Here we look at 7 tantalum-doped crystals that contain iridium. The table shows their distance to the site's neighbours and change in volume per atom. We calculated these values with MACE-MPA-0, using MACE 0.3.16.

| crystal | crystal structure | defect | mean distance to neighbours (Å) | change in volume (%) |
|---|---|---|---|---|
| Ir3RuO8 | Cmmm | Ta-doped, cell of 24 atoms | 2.0001 | 1.39 |
| VIr3 | Cu3Au type | Ta-doped, cell of 32 atoms | 2.7557 | 1.00 |
| NbIr | P4/mmm | Ta-doped, cell of 32 atoms | 2.8427 | -0.02 |
| Ir | fcc | Ta-doped, cell of 27 atoms | 2.7184 | 1.07 |
| TiIr3 | Cu3Au type | Ta-doped, cell of 32 atoms | 2.7591 | 0.46 |
| ThIr2 | cubic Laves | Ta-doped, cell of 24 atoms | 3.1531 | -1.80 |
| VIr | P4/mmm | Ta-doped, cell of 32 atoms | 2.7666 | 1.30 |

Let us start with the distance to the site's neighbours. Ta-doped ThIr2 has the largest distance to the site's neighbours in the table, at 3.1531 Å. Ta-doped Ir3RuO8 has the smallest, at 2.0001 Å. Now compare the change in volume per atom with the distance to the site's neighbours. Crystals with a larger change in volume per atom mostly have a smaller distance to the site's neighbours. This is a tendency, not a strict rule. Take Ta-doped VIr and Ta-doped VIr3 as a counterexample. Their change in volume per atom values are 1.30 % and 1.00 %. Their distance to the site's neighbours values are 2.7666 Å and 2.7557 Å. So Ta-doped VIr has the larger change in volume per atom, but its distance to the site's neighbours is larger.